Point defects in crystals that contain hafnium: outward shift of the neighbours and maximum shift of a host atom

We calculated the outward shift of the neighbours and maximum shift of a host atom of 11 point defects in crystals that contain hafnium. The method was SevenNet-0. The program was SevenNet. The results are collected in the table below.

| crystal | crystal structure | defect | mean outward shift of neighbours (Å) | max. shift of a host atom (Å) |
|---|---|---|---|---|
| Hf3SnO8 | Immm | O vacancy (site 1 of 3), cell of 23 atoms | -0.026 | 0.765 |
| HfO2 | Pbca | Hf vacancy, cell of 23 atoms | 0.284 | 0.825 |
| ZrHf2MoO8 | Amm2 | O vacancy (site 2 of 6), cell of 23 atoms | -0.081 | 0.772 |
| Zr3HfO8 | Amm2 | O vacancy (site 1 of 6), cell of 23 atoms | 0.072 | 0.199 |
| HfSiO4 | F-43m | Hf vacancy, cell of 23 atoms | 0.069 | 0.646 |
| HfTa2Nb2C5 | Cm | C vacancy (site 1 of 5), cell of 29 atoms | 0.082 | 0.115 |
| Hf2Si3C5 | P3m1 | Si-on-C antisite (site 4 of 5), cell of 30 atoms | 0.316 | 0.368 |
| ZrHf3Nb2N6 | P3m1 | Nb vacancy (site 1 of 2), cell of 35 atoms | 0.026 | 0.076 |
| HfTi2VO8 | Pm | Hf-on-Ti antisite (site 2 of 2), cell of 24 atoms | 0.081 | 0.102 |
| Hf2TiNbO8 | Pmmm | Ti-on-Hf antisite (site 1 of 2), cell of 36 atoms | -0.091 | 0.184 |
| Zr2HfTiSi4 | Pm | Ti-on-Zr antisite (site 2 of 2), cell of 32 atoms | -0.057 | 0.081 |

Does the maximum shift of a host atom depend on the outward shift of the neighbours here? The table gives no clear sign of it. Let us compare averages. The 3 crystals that contain titanium have a mean maximum shift of a host atom of 0.122 Å. The rest have a mean maximum shift of a host atom of 0.471 Å. Let us start with the maximum shift of a host atom. The Hf vacancy in HfO2 has the largest maximum shift of a host atom in the table, at 0.825 Å. The Nb vacancy in ZrHf3Nb2N6 has the smallest, at 0.076 Å.